## Calculated formation energy, maximum zone-centre phonon frequency without LO shift, minimum optical phonon frequency and volume per atom for crystals that contain indium

Computed values of the formation energy, maximum zone-centre phonon frequency without LO shift, minimum optical phonon frequency and volume per atom are given for 7 crystals that contain indium. We used LDA within SIESTA.

<table>
<tr><th>crystal</th><th>formation energy (eV/atom)</th><th>max. phonon at Γ, no LO shift (cm⁻¹)</th><th>min. optical phonon at Γ (cm⁻¹)</th><th>volume per atom (Å³)</th></tr>
<tr><td>InPbTe (R-3m)</td><td>-0.0335</td><td>175</td><td>17</td><td>36.2</td></tr>
<tr><td>InCuTe2 (I-42d)</td><td>-0.1357</td><td>198</td><td>47</td><td>29.3</td></tr>
<tr><td>AlIn2As3 (P-3m1)</td><td>-0.1468</td><td>228</td><td>50</td><td>21.0</td></tr>
<tr><td>GaIn2As2P (Imm2)</td><td>-0.2494</td><td>330</td><td>54</td><td>25.0</td></tr>
<tr><td>CaInAs (P6_3/mmc)</td><td>-0.5495</td><td>229</td><td>32</td><td>23.8</td></tr>
<tr><td>In2SeS (P-3m1)</td><td>-0.5667</td><td>284</td><td>20</td><td>27.0</td></tr>
<tr><td>Sc2InN3 (Immm)</td><td>-1.7460</td><td>562</td><td>141</td><td>11.4</td></tr>
</table>

The volume per atom spans from 11.4 Å³ for Sc2InN3 to 36.2 Å³ for InPbTe. In most cases, the crystals with a larger volume per atom have a lower minimum optical phonon frequency. Compare InCuTe2 with CaInAs. The volume per atom is larger for InCuTe2 (29.3 Å³ against 23.8 Å³). The minimum optical phonon frequency is higher for InCuTe2 (47 cm⁻¹ against 32 cm⁻¹).